Table of density, mean nearest-neighbour distance, band gap and formation energy for crystals that contain lithium

Calculations with r2SCAN in the unnamed code were carried out for 10 crystals that contain lithium, and the resulting density, mean nearest-neighbour distance, band gap and formation energy are collected in the table.

| crystal | structure | density (g/cm³) | mean nearest-neighbour distance (Å) | band gap (eV) | formation energy (eV/atom) |
|---|---|---|---|---|---|
| Li13Ge5 | P-3m1 | 2.81 | 2.59 | 0.000 | -0.3920 |
| LiY6In | P-6m2 | 4.61 | 3.39 | 0.000 | -0.0761 |
| Li2YSbSe4 | P2/m | 4.82 | 2.84 | 1.371 | -1.3322 |
| LiAgCl2 | R-3m | 4.01 | 2.64 | 3.134 | -1.3382 |
| LiZnPt6 | P4/mmm | 17.75 | 2.73 | 0.000 | -0.4035 |
| LiInTe2 | P3m1 | 5.22 | 2.82 | 0.739 | -0.6582 |
| LiTa2AgSe6 | R3 | 6.94 | 2.48 | 0.822 | -0.7090 |
| LiNbSbHO6 | R3 | 5.53 | 1.74 | 3.192 | -1.8842 |
| LiAlGe | P4/nmm | 3.23 | 2.61 | 0.000 | -0.2767 |
| LiCdPt6 | P4/mmm | 17.66 | 2.73 | 0.000 | -0.3366 |

Band gap and formation energy run roughly against each other: the crystals with a larger band gap mostly have a lower formation energy. It cannot be concluded from such calculations that every one of these crystals can be synthesised. Some are known only as hypothetical structures.